## Maximum atomic spin moment and density of states near the Fermi level of films with (100) faces

Below you'll find maximum atomic spin moment and density of states near the Fermi level for 9 films with (100) faces. These are calculated values. I used SIESTA 5.4.2 with PBE. Before these runs, the structures were relaxed with a different method, PBEsol.

| crystal | crystal structure | film | max. spin moment of an atom (μB) | DOS within 0.2 eV of the Fermi level (states/eV per atom) |
|---|---|---|---|---|
| Ni5Pd(100) | – | 8 Å, Ni at the surface | 0.807 | 1.7 |
| Ni6Pt(100) | C2/m | 15.0 Å | 0.747 | 1.6 |
| CoRu3(100) | Imm2 | 5.3 Å | 1.633 | 1.5 |
| InNi3Pd(100) | – | 7 Å, In at the surface | 0.577 | 1.4 |
| MnFeCo(100) | Fmm2 | 4.1 Å | 3.669 | 1.3 |
| YMnSi(100) | P4/nmm | 9.7 Å | 2.521 | 0.8 |
| CaMn2Ge2(100) | I4/mmm | 7.9 Å | 3.154 | 0.6 |
| MnCu2Sn(100) | Ama2 | 4.3 Å | 3.832 | 0.5 |
| CsFe2SiAs(100) | I4mm | 5.5 Å | 2.448 | 0.4 |

- The maximum atomic spin moment ranges from 0.577 μB for InNi3Pd(100) to 3.832 μB for MnCu2Sn(100).
- If you sort by density of states near the Fermi level, the maximum atomic spin moment mostly drops as you go. A higher density of states near the Fermi level tends to mean a smaller maximum atomic spin moment.
- The trend breaks for MnFeCo(100) and CsFe2SiAs(100). Their densities of states near the Fermi level are 1.3 states/eV per atom and 0.4 states/eV per atom, their maximum atomic spin moments 3.669 μB and 2.448 μB. So MnFeCo(100) has the higher density of states near the Fermi level but a larger maximum atomic spin moment.